Here are 14 point defects in crystals that contain silicon. Their outward shift of the neighbours and maximum shift of a host atom were calculated with Tersoff in LAMMPS.

```
crystal  crystal structure                                                                             defect  mean outward shift of neighbours (Å)  max. shift of a host atom (Å)
Si7Ge3                 R3m                                         Si vacancy (site 4 of 7), cell of 39 atoms                                  -0.4                          1.158
Si2Ge5                C2/m                               Si vacancy (next to 3 Ge and 1 Si), cell of 27 atoms                                  -0.5                          1.139
SiGe                  Imm2                                  Si-on-Ge antisite (site 4 of 5), cell of 50 atoms                                   0.0                          0.036
SiGe3                 R-3m                                                       Si vacancy, cell of 31 atoms                                  -0.6                          2.444
Si9Ge                   Cm                                         Si vacancy (site 7 of 9), cell of 29 atoms                                   0.2                          0.237
Si3Ge                  R3m                                        Si vacancy (next to 4 Si), cell of 27 atoms                                  -0.6                          2.508
Si15Ge                P3m1                                       Si vacancy (site 13 of 15), cell of 47 atoms                                  -0.1                          0.606
Si13Ge                 R3m                                        Si vacancy (site 6 of 13), cell of 41 atoms                                  -0.5                          1.154
Si7C                 P-43m                                                 Si-on-C antisite, cell of 32 atoms                                   0.4                          0.377
SiGe7                 Pmm2  Ge vacancy (site 4 of 5), +3% biaxial strain in the (100) plane, cell of 31 atoms                                   0.2                          0.257
Si3Ge7                 R3m                                         Ge vacancy (site 1 of 7), cell of 39 atoms                                  -0.7                          2.621
Si5Ge               Cmc2_1                                         Si vacancy (site 2 of 5), cell of 35 atoms                                   0.3                          0.395
Si5Ge3               P-43m                                                Si-on-Ge antisite, cell of 32 atoms                                   0.0                          0.035
Si11Ge                P3m1                                                Si-on-Ge antisite, cell of 48 atoms                                   0.0                          0.037
```

The Si-on-C antisite in Si7C has the largest outward shift of the neighbours (0.4 Å), the Ge vacancy in Si3Ge7 the smallest (-0.7 Å). Where the outward shift of the neighbours is larger, the maximum shift of a host atom is mostly smaller. Compare the Si-on-C antisite in Si7C and the Si-on-Ge antisite in Si5Ge3: the outward shift of the neighbours of the Si-on-C antisite in Si7C is larger (0.4 Å against 0.0 Å), while its maximum shift of a host atom is larger (0.377 Å against 0.035 Å).